**Calculated elastic constant C33, Poisson's ratio, lattice parameter a and formation energy of crystals of space group P3m1 that contain sulfur**

I calculated the elastic constant C33, Poisson's ratio, lattice parameter a and formation energy of 14 crystals of space group P3m1 that contain sulfur with PBEsol, using VASP, and the values are collected below.

```
crystal     C33 (GPa)  Poisson's ratio   a (Å)  formation energy (eV/atom)
Sn3TeSeS         74.9            0.256  4.2411                     −0.3885
Zn2Be2SeS3      173.2            0.277  3.6549                     −0.8480
MgSnPbS3        102.5            0.286  3.9636                     −0.7753
MgCdSnS3        114.6            0.304  3.8554                     −0.7926
Zn3TeS2         124.2            0.304  3.9598                     −0.6070
Zn4Se3S         130.2            0.312  3.9315                     −0.6899
Zn5CdTe5S       101.3            0.316  4.2499                     −0.4044
AlAgS2          196.8            0.323  3.4951                     −0.7330
Zn3CdS4         140.2            0.329  3.8545                     −0.7417
ZnHg2Te2S        86.1            0.350  4.3536                     −0.2459
MgCd2TeS2        82.5            0.360  4.2366                     −0.7200
Cd2TeS           80.2            0.369  4.3514                     −0.4497
ZnHg3Se2S2      103.0            0.370  4.1393                     −0.2794
MgCdHgS3         91.6            0.370  4.1041                     −0.7308
```

- As a tendency, the crystals whose lattice parameter a is larger have a lower elastic constant C33.
- Compared with Sn3TeSeS, ZnHg2Te2S has a larger lattice parameter a (4.3536 Å against 4.2411 Å) and still an elastic constant C33 that is higher (86.1 GPa against 74.9 GPa).
- Of all entries, AlAgS2 shows the highest elastic constant C33, at 196.8 GPa, while the lowest elastic constant C33 belongs to Sn3TeSeS, at 74.9 GPa.